Here we have 6 point defects in crystals that contain tin, and for each of them the change in volume per atom, density of states near the Fermi level and distance to the site's neighbours as calculated with PBEsol. The calculations were run in VASP.

```
crystal	crystal structure	defect	change in volume (%)	DOS within 0.4 eV of the Fermi level (states/eV per atom)	mean distance to neighbours (Å)
Zr3Sn	Pm-3n	Y-doped, cell of 32 atoms	1.0	1.23	3.287
Nb3Sn	Pm-3n	Cr-doped, cell of 32 atoms	-1.0	1.13	3.024
AuSn	NiAs type	Mg-doped, cell of 32 atoms	-0.9	0.32	2.830
SiGeSn2	P3m1	25% Ga	0.6	0.19	2.590
Si5GeSn2	R3m	Bi-doped, cell of 32 atoms	2.4	0.14	2.711
GeSn	I-4m2	6.25% As, +1.5% biaxial strain in the (001) plane	0.5	0.14	2.715
```

The distance to the site's neighbours and the density of states near the Fermi level tend to move together. A larger distance to the site's neighbours usually comes with a higher density of states near the Fermi level, but not in every case. GeSn with 6.25% As does not fit this tendency: its distance to the site's neighbours is larger than that of SiGeSn2 with 25% Ga (2.715 Å against 2.590 Å), yet its density of states near the Fermi level is lower (0.14 states/eV per atom against 0.19 states/eV per atom).